Calculated density of states near the Fermi level and volume per atom, elemental crystals

This entry records the density of states near the Fermi level and volume per atom of 10 elemental crystals. The values came from PBEsol calculations run in ABINIT.

| crystal | structure | DOS within 0.2 eV of the Fermi level (states/eV per atom) | volume per atom (Å³) |
|---|---|---|---|
| Te | Pm-3m | 0.56 | 31.243 |
| Pb | bcc | 0.58 | 29.879 |
| In | R-3m | 0.52 | 26.017 |
| In | bcc | 0.46 | 25.891 |
| Ge | diamond | 0.02 | 22.898 |
| Ta | Pm-3n | 0.99 | 18.114 |
| Au | bcc | 0.28 | 17.154 |
| Ag | R-3m | 0.28 | 16.718 |
| Ag | P6_3/mmc | 0.27 | 16.715 |
| V | Pm-3n | 1.30 | 13.216 |

Of the crystals in the table, V had the highest density of states near the Fermi level (1.30 states/eV per atom) and Ge the lowest density of states near the Fermi level (0.02 states/eV per atom). Across these crystals, the volume per atom showed no clear dependence on the density of states near the Fermi level.